**Films with (0001) faces: density of states near the Fermi level and work function**

The following table reports calculated density of states near the Fermi level and work function for 9 films with (0001) faces. The calculations were made with r2SCAN, and VASP was used throughout. These calculations start from structures that had been relaxed with PBEsol.

| crystal | crystal structure | film | DOS within 0.2 eV of the Fermi level (states/eV per atom) | work function (eV) |
|---|---|---|---|---|
| Cd(0001) | hcp | 15.9 Å | 0.20 | 3.95 |
| AgAu2(0001) | – | 14 Å, Au at the surface | 0.26 | 4.92 |
| Mg3Cd3Sn2(0001) | – | 10 Å, Cd at the surface | 0.36 | 3.94 |
| InC(0001) | P6_3/mmc | 10.0 Å | 0.46 | 4.27 |
| BaMo3Te3(0001) | – | 11 Å, Ba at the surface | 0.49 | 3.25 |
| Ta3Nb2Mo10(0001) | – | 14 Å, Nb at the surface | 0.60 | 3.49 |
| VSi2(0001) | P6_222 | 4.2 Å | 0.71 | 4.33 |
| La(0001) | P6_3/mmc | 14.7 Å | 1.38 | 3.25 |
| PtIr3(0001) | P6_3/mmc | 6.7 Å | 1.54 | 5.63 |

At the upper end of the range in density of states near the Fermi level stands PtIr3(0001), with 1.54 states/eV per atom. At the lower end stands Cd(0001), with 0.20 states/eV per atom. For the crystals listed, knowledge of the work function gives little indication of the density of states near the Fermi level.